We look at the elastic constant C44 and minimum optical phonon frequency of 15 crystals of space group I-4. The numbers are calculated, not measured. The method is GFN1-xTB, and the program is tblite.

```
crystal,C44 (GPa),min. optical phonon at Γ (cm⁻¹)
In5As4P,21,40
In5SbP4,27,42
Al4GaAs5,38,80
Al5SbP4,44,91
Si4Ge5Sn,45,72
Al4As2PN,48,83
Al5AsP4,49,115
Si9Sn,54,99
ZrSi5N8,75,109
ZrSi4GeN8,76,82
HfSi5N8,81,102
TiSi4GeN8,98,165
TiSi5N8,102,181
Si5CN8,137,238
Si4PbC5,154,160
```

A higher elastic constant C44 usually means a higher minimum optical phonon frequency in this table. The link is a tendency, not an exact one. Compare ZrSi4GeN8 with Al5AsP4. The elastic constant C44 of ZrSi4GeN8 is higher, 76 GPa against 49 GPa. But the minimum optical phonon frequency of ZrSi4GeN8 is lower, 82 cm⁻¹ against 115 cm⁻¹.